**Computed ionisation energy, electron affinity and minimum direct gap of films with (010) faces that contain oxygen**

For 6 films with (010) faces that contain oxygen, the ionisation energy, electron affinity and minimum direct gap listed in the table are results of calculations carried out with GPAW 26.7.0 at the WC level. All crystals were first relaxed at the PBE level, and these structures were then used throughout.

| crystal | crystal structure | film | ionisation energy (eV) | electron affinity (eV) | minimum direct gap (eV) |
|---|---|---|---|---|---|
| TaNO(010) | P2_1/c | 10.1 Å | 3.3 | 2.532 | 0.7 |
| Pb2O3(010) | P2_1/c | 11.5 Å | 5.1 | 4.235 | 0.9 |
| Ta2O5(010) | Cmmm | 6.6 Å | 5.7 | 3.833 | 2.9 |
| TeO2(010) | P2_12_12_1 | 10.2 Å | 5.8 | 2.969 | 2.9 |
| Ge2N2O(010) | Cmc2_1 | 8.8 Å | 6.5 | 4.819 | 1.7 |
| HfTiO4(010) | P2_1/c | 9.5 Å | 7.6 | 4.817 | 2.8 |

The electron affinity spans the range from 2.532 eV for TaNO(010) to 4.819 eV for Ge2N2O(010). On the whole, the electron affinity and the ionisation energy rise together: where the electron affinity is larger, the ionisation energy is usually higher too. One departure from the trend concerns Pb2O3(010) and TeO2(010). Although the electron affinity of Pb2O3(010) is larger, at 4.235 eV compared with 2.969 eV, its ionisation energy is lower, 5.1 eV against 5.8 eV.